The values in the table come from LDA calculations in CP2K 2026.2 and give the densities of states near the Fermi level of 8 crystals of space group Amm2. The mean atomic mass in the table is not a result of the calculations but follows from the formula.

| crystal | DOS within 0.2 eV of the Fermi level (states/eV per atom) | mean atomic mass (u) |
|---|---|---|
| AlCuTe2 | 0.23 | 86 |
| AlCuSe2 | 0.19 | 62 |
| Zn2SeS | 0.18 | 60 |
| Ti3Al4Mo3 | 0.43 | 54 |
| CdCoB2 | 0.55 | 48 |
| AlCuS2 | 0.15 | 39 |
| Ti2VSi3 | 0.64 | 38 |
| Al2B2SbN3 | 0.16 | 30 |

Ti2VSi3 has the highest density of states near the Fermi level in the table, 0.64 states/eV per atom, and AlCuS2 has the lowest, 0.15 states/eV per atom. Across the table, the mean atomic mass gives no clear indication of the density of states near the Fermi level. The series AlCuS2 0.15 states/eV per atom, AlCuSe2 0.19 states/eV per atom, AlCuTe2 0.23 states/eV per atom replaces one element by the next one down its group, and the density of states near the Fermi level increases at every step.